This table holds density and lattice parameter a for 11 crystals of space group Im-3m that contain rhodium. The values come from PET-OMAD-S calculations run in UPET 0.3.1. The column for mean atomic mass is taken from the formula, not from the calculations.

| crystal | mean atomic mass (u) | density (g/cm³) | a (Å) |
|---|---|---|---|
| Al4Co3Rh | 48 | 6.8 | 5.733 |
| Al4Ni3Rh | 48 | 6.6 | 5.798 |
| Al4NiRh3 | 59 | 7.7 | 5.900 |
| Al4Rh3Ir | 76 | 9.6 | 5.950 |
| Al4RhIr3 | 98 | 12.3 | 5.969 |
| Mg4AuRh3 | 75 | 8.3 | 6.226 |
| Mg4Au3Rh | 99 | 10.0 | 6.407 |
| Sc4AgRh3 | 75 | 7.4 | 6.454 |
| Sc4Ag3Rh | 76 | 6.8 | 6.650 |
| V3Rh12Sb | 94 | 11.5 | 7.582 |
| VRh12Sb3 | 103 | 11.8 | 7.739 |

Crystals with a higher density mostly have a higher mean atomic mass as well. The tendency does not hold for Al4NiRh3 and Sc4Ag3Rh. The density of Al4NiRh3 is higher, at 7.7 g/cm³ against 6.8 g/cm³, but its mean atomic mass is lower: 59 u against 76 u.

The lower density of Sc4Ag3Rh comes from its larger volume per atom: 18.383 Å³ for Sc4Ag3Rh and 12.833 Å³ for Al4NiRh3. This outweighs the heavier atoms of Sc4Ag3Rh. For the density, the two ends of the table are Al4Ni3Rh at 6.6 g/cm³ and Al4RhIr3 at 12.3 g/cm³.